We start from a table of 6 point defects in crystals that contain magnesium. For each one it gives the maximum atomic spin moment and maximum gap near the Fermi level, as calculated with r2SCAN+D3(BJ) in VASP.

```
crystal  crystal structure                             defect  max. spin moment of an atom (μB)  max. gap near the Fermi level (eV)
MgI2             CdI2 type          S-doped, cell of 27 atoms                               0.5                               3.471
MgZnCl4              P-4m2                           12.5% Se                               0.5                               2.662
Mg2H2O3              P-3m1          N-doped, cell of 28 atoms                               0.6                               2.417
Mg3ICl5               P31m  Cu interstitial, cell of 28 atoms                               0.3                               1.473
Mg3H4O5              P-3m1         Sb-doped, cell of 48 atoms                               0.3                               1.007
MgSnO2                  Pm         In-doped, cell of 24 atoms                               0.2                               0.895
```

Of the crystals in the table, N-doped Mg2H2O3 has the largest maximum atomic spin moment, 0.6 μB, and In-doped MgSnO2 the smallest, 0.2 μB. As a rule, the maximum atomic spin moment and the maximum gap near the Fermi level rise together here, although the rule need not hold for every pair. Not every pair follows this. Although N-doped Mg2H2O3 has a larger maximum atomic spin moment than S-doped MgI2 (0.6 μB against 0.5 μB), its maximum gap near the Fermi level is smaller (2.417 eV against 3.471 eV).